Crystals that contain copper compared by formation energy, density and volume per atom

We calculated the formation energy, density and volume per atom of 10 crystals that contain copper with PBEsol, using GPAW 26.7.0, and collected the results in the table below.

| crystal | formation energy (eV/atom) | density (g/cm³) | volume per atom (Å³) |
|---|---|---|---|
| Cu2AuBi (F-43m) | 0.2795 | 12.599 | 17.563 |
| TiNb2NiCu6 (P4mm) | 0.0031 | 8.582 | 13.034 |
| ZnCu (P4mm) | -0.0717 | 8.595 | 12.454 |
| Al4CuAg (Cmme) | -0.0738 | 4.841 | 15.969 |
| Cu2GeSe3 (Cm) | -0.1787 | 5.621 | 21.498 |
| Cu3SbS4 (Amm2) | -0.2275 | 5.005 | 18.275 |
| RbTiCuN2 (P-4m2) | -0.6011 | 4.556 | 16.394 |
| LiGa2CuS4 (Ama2) | -0.7639 | 3.672 | 19.115 |
| Al5CuSe8 (F-43m) | -0.7746 | 4.747 | 20.744 |
| ZrCuWO6 (P4_2nm) | -2.1816 | 6.967 | 11.510 |

- The highest density in the table belongs to Cu2AuBi (12.599 g/cm³), and the lowest to LiGa2CuS4 (3.672 g/cm³).
- On the whole, the formation energy goes up with the density: where the density is higher, the formation energy is mostly higher too.
- The trend does not hold for ZrCuWO6 and Al4CuAg. The density is 6.967 g/cm³ for ZrCuWO6 and 4.841 g/cm³ for Al4CuAg, while the formation energy is -2.1816 eV/atom for ZrCuWO6, which is lower than the -0.0738 eV/atom of Al4CuAg.